## Computed volume per atom and formation energy of crystals that contain gallium

For 17 crystals that contain gallium, we calculated volume per atom and formation energy with PW91 as implemented in VASP, and the results are collected below. The formula alone gives the mean atomic mass, so that column does not depend on the calculations. As a rule, PW91 overestimates volumes slightly and so underestimates densities slightly.

| crystal | mean atomic mass (u) | volume per atom (Å³) | formation energy (eV/atom) |
|---|---|---|---|
| GaTlAsP (R3m) | 95.00 | 26.12 | -0.04 |
| GaInAs2 (P4/mmm) | 83.60 | 22.62 | 0.13 |
| AlGa3SbAs2P (Pm) | 67.34 | 24.35 | -0.34 |
| GaCo (CsCl type) | 64.33 | 11.98 | -0.27 |
| Cs2Ga2SO3 (R-3m) | 60.67 | 22.88 | -1.57 |
| Ga2InAsN2 (P3m1) | 59.53 | 16.91 | -0.03 |
| AlGa2As2N (Imm2) | 55.05 | 18.69 | -0.31 |
| AlGa2InS6 (R3) | 47.36 | 19.45 | -0.64 |
| Ga3InO6 (R3) | 42.00 | 10.81 | -1.80 |
| AlGa2P2N (Imm2) | 40.40 | 17.12 | -0.45 |
| YAlGa2N4 (Pm) | 38.92 | 12.98 | -0.89 |
| AlGaS3 (R3c) | 38.58 | 18.09 | -0.78 |
| Sc2GaInO6 (R3) | 37.04 | 11.79 | -2.65 |
| Al2GaInO6 (R3) | 33.45 | 9.99 | -2.40 |
| ScAlGa2N4 (Pm) | 33.43 | 12.15 | -0.99 |
| GaF3 (R-3c) | 31.68 | 12.46 | -2.62 |
| ScGaF6 (R-3) | 28.58 | 14.70 | -3.32 |

- The formation energy runs from -3.32 eV/atom for ScGaF6 up to 0.13 eV/atom for GaInAs2.
- On the whole, the formation energy follows the mean atomic mass: a crystal with a higher mean atomic mass usually has a higher formation energy.
- The tendency does not hold for Cs2Ga2SO3 and AlGa2P2N. The mean atomic mass is 60.67 u for Cs2Ga2SO3 and 40.40 u for AlGa2P2N, while the formation energy is -1.57 eV/atom and -0.45 eV/atom respectively, so the formation energy of Cs2Ga2SO3 is lower.
- Likewise, when we compare AlGa3SbAs2P with Ga2InAsN2, we see a higher mean atomic mass for AlGa3SbAs2P (67.34 u vs. 59.53 u) together with a lower formation energy (-0.34 eV/atom vs. -0.03 eV/atom).
- Although Cs2Ga2SO3 and Ga2InAsN2 share nearly the same mean atomic mass, 60.67 u and 59.53 u, their formation energies of -1.57 eV/atom and -0.03 eV/atom are clearly different.